This section treats 10 elemental crystals. The table gives their density and volume per atom, each computed with r2SCAN in GPAW.

| crystal | density (g/cm³) | volume per atom (Å³) |
|---|---|---|
| Zn (hcp) | 7.64 | 14.2 |
| Zn (fcc) | 7.58 | 14.3 |
| Mo (bcc) | 10.16 | 15.7 |
| Cd (bcc) | 8.55 | 21.8 |
| As (R-3m) | 5.64 | 22.1 |
| Ge (P6_3/mmc) | 5.28 | 22.8 |
| Sc (hcp) | 3.00 | 24.9 |
| Sn (diamond) | 5.59 | 35.2 |
| Ca (bcc) | 1.53 | 43.4 |
| Ba (bcc) | 3.46 | 65.8 |

The table shows a general tendency for the volume per atom to drop as the density grows. One exception concerns Mo and Zn (hcp): Mo has the higher density, 10.16 g/cm³ compared with 7.64 g/cm³, but its volume per atom, 15.7 Å³, is larger than the 14.2 Å³ of Zn (hcp). Mo is denser than Zn (hcp) even though its volume per atom is larger. The reason lies in its heavier atoms: the mean atomic mass is 95.95 u for Mo against 65.38 u for Zn (hcp), and density is mean atomic mass divided by volume per atom.